Crystals of three elements and their calculated band gap and effective electron mass

This table gives the band gap and effective electron mass of 9 crystals of three elements, as obtained from RPBE calculations carried out in SIESTA 5.4.2. Before these calculations, the structures were relaxed with a different method, PBEsol.

```
crystal	band gap (eV)	electron mass (mₑ)
Na2LiS3 (Amm2)	0.597	0.35
SiGe3O8 (Immm)	2.209	0.31
Li8Se3O (Pm-3m)	2.537	0.44
LiAsO3 (R-3c)	2.578	0.44
SiGeO4 (I4_1md)	2.989	0.38
KBrO4 (I4_1/a)	3.143	0.93
YNbO4 (P2/c)	3.376	2.01
SrZrO3 (Pnma)	3.767	0.67
LuYO3 (P-3m1)	4.207	0.84
```

In most cases, a larger band gap goes together with a larger effective electron mass. The trend does not hold for SrZrO3 and KBrO4. Although SrZrO3 has the larger band gap of the two (3.767 eV against 3.143 eV), its effective electron mass is smaller than that of KBrO4 (0.67 mₑ against 0.93 mₑ).